I computed the mean nearest-neighbour distance, work function and density of states near the Fermi level of 16 films with (110) faces at the PBEsol level with GPAW, and the table below summarizes the values.

| crystal | crystal structure | film | mean nearest-neighbour distance (Å) | work function (eV) | DOS within 0.2 eV of the Fermi level (states/eV per atom) |
|---|---|---|---|---|---|
| Cs(110) | fcc | 8.1 Å | 5.3649 | 2.046 | 1.19 |
| Mo(110) | bcc | 6.6 Å | 2.6452 | 4.785 | 1.01 |
| Ti5Al3Si2(110) | – | 10 Å, Si at the surface | 2.7316 | 3.736 | 0.82 |
| V4Co5Si6(110) | – | 9 Å, V at the surface | 2.2917 | 4.724 | 0.75 |
| CoSi2(110) | – | 8 Å, Si at the surface | 2.2962 | 5.042 | 0.66 |
| TaW(110) | – | 9 Å, Ta at the surface | 2.7269 | 4.816 | 0.61 |
| NbAlRu2(110) | Heusler | 8.7 Å | 2.5760 | 4.575 | 0.59 |
| K5In2Hg8(110) | – | 11 Å, In at the surface | 3.1042 | 3.148 | 0.57 |
| YAl(110) | CsCl type | 15.1 Å | 3.0747 | 3.435 | 0.50 |
| WMoSi4(110) | C2/m | 11.8 Å | 2.5540 | 5.054 | 0.44 |
| Al(110) | fcc | 14.2 Å | 2.8034 | 4.142 | 0.43 |
| TiC(110) | rock salt | 7.6 Å | 2.0993 | 4.112 | 0.43 |
| Nb2W3Si10(110) | – | 11 Å, Nb at the surface | 2.5800 | 3.763 | 0.42 |
| LiIn(110) | – | 10 Å, Li at the surface | 2.7908 | 3.289 | 0.41 |
| LiBi(110) | P4/mmm | 16.5 Å | 3.0743 | 3.846 | 0.30 |
| BaGe5(110) | Imma | 4.2 Å | 2.6259 | 4.128 | 0.29 |

The work function and the mean nearest-neighbour distance mostly move in opposite directions in this table: a larger work function usually goes with a smaller mean nearest-neighbour distance. For TaW(110) and TiC(110), the trend is reversed: TaW(110) has the larger work function of the two (4.816 eV and 4.112 eV), but the mean nearest-neighbour distance of TaW(110) (2.7269 Å) is larger than that of TiC(110) (2.0993 Å). The comparison of Al(110) with Nb2W3Si10(110) gives another exception. The work function of Al(110), 4.142 eV, is larger than the 3.763 eV of Nb2W3Si10(110), whereas the mean nearest-neighbour distance of Al(110), 2.8034 Å, is larger than the 2.5800 Å of Nb2W3Si10(110). WMoSi4(110) has the largest work function in the table, at 5.054 eV, while the smallest work function, 2.046 eV, belongs to Cs(110).